**Computed surface energy and band gap of some films that contain scandium**

The table collects calculated surface energy and band gap for 8 films that contain scandium. The method was PBEsol, and the program Quantum ESPRESSO.

| crystal | crystal structure | film | surface energy (J/m²) | band gap (eV) |
|---|---|---|---|---|
| ScAuSi(11-20) | P-6m2 | 6.3 Å | 1.65 | 0.0 |
| ScGaN2(11-20) | P3m1 | 10.1 Å | 1.43 | 2.0 |
| ScAl5N6(010) | C2/m | 4.4 Å | 3.84 | 0.0 |
| Sc3Sn(111) | Cu3Au type | 7.7 Å | 1.21 | 0.0 |
| YScAlN3(11-20) | P3m1 | 4.8 Å | 2.56 | 0.6 |
| Sc3Pb(100) | I4/mmm | 4.3 Å | 1.20 | 0.0 |
| ScInO3(11-20) | P3m1 | 8.4 Å | 1.33 | 2.1 |
| Sc3AlN4(010) | P2_1/m | 6.2 Å | 2.64 | 1.1 |

Ordering the crystals by surface energy does not bring any evident order to their band gap.